**Computed work function and density of states near the Fermi level of films with (110) faces**

Listed here are 9 films with (110) faces together with their work function and density of states near the Fermi level. The calculations used rVV10 as implemented in VASP 6.6.1. The calculations start from structures already relaxed with PBE.

\begin{tabular}{lrrrr}
\hline
crystal & crystal structure & film & work function (eV) & DOS within 0.2 eV of the Fermi level (states/eV per atom) \\
\hline
CoPt(110) & P4/mmm & 3.8 Å & 5.4 & 1.42 \\
MgRh(110) & CsCl type & 8.8 Å & 4.5 & 0.90 \\
Hf2NiRu(110) & Heusler & 9.1 Å & 4.3 & 0.75 \\
AlFeCo2(110) & P4/mmm & 8.1 Å & 5.0 & 0.63 \\
TaVC2(110) & P4/mmm & 10.9 Å & 4.1 & 0.56 \\
TiMoSi4(110) & F222 & 8.2 Å & 4.4 & 0.54 \\
ZrTiN2(110) & P4/mmm & 8.9 Å & 2.6 & 0.53 \\
TiN(110) & rock salt & 9.0 Å & 3.4 & 0.43 \\
AlGeAsSe(110) & P4/mmm & 8.2 Å & 4.2 & 0.28 \\
\hline
\end{tabular}

CoPt(110) and ZrTiN2(110) mark the two ends of the range in work function, with 5.4 eV and 2.6 eV. Crystals with a larger work function mostly have a higher density of states near the Fermi level as well. The trend does not hold for AlGeAsSe(110) and ZrTiN2(110). Although the work function of AlGeAsSe(110) is larger (4.2 eV versus 2.6 eV), its density of states near the Fermi level is lower (0.28 states/eV per atom versus 0.53 states/eV per atom).